### Calculated transverse speed of sound and elastic constant C33 for crystals that contain nitrogen

Listed below are 7 crystals that contain nitrogen with their transverse speed of sound and elastic constant C33, as calculated with MACE-MPA-0+D3(BJ) in MACE 0.3.16.

| crystal | structure | transverse speed of sound (km/s) | C33 (GPa) |
|---|---|---|---|
| BaSr2Si6N2O12 | P-3 | 3.10 | 109.48 |
| Sn3N4 | P6_3/m | 2.49 | 237.90 |
| Al2GaInN4 | P-4m2 | 4.19 | 257.37 |
| Sc3AlGaN5 | I4mm | 5.35 | 351.67 |
| Si5PbN8 | R-3m | 5.55 | 485.24 |
| HfSi5N8 | R-3m | 6.21 | 615.14 |
| NbN | I4_1md | 4.67 | 644.27 |

A higher elastic constant C33 mostly went together with a higher transverse speed of sound. Compared with Si5PbN8, NbN had a higher elastic constant C33, 644.27 GPa against 485.24 GPa, but a lower transverse speed of sound, 4.67 km/s against 5.55 km/s, contrary to the tendency. No crystal in the table exceeded NbN in elastic constant C33, which came to 644.27 GPa, and none fell below BaSr2Si6N2O12, at 109.48 GPa.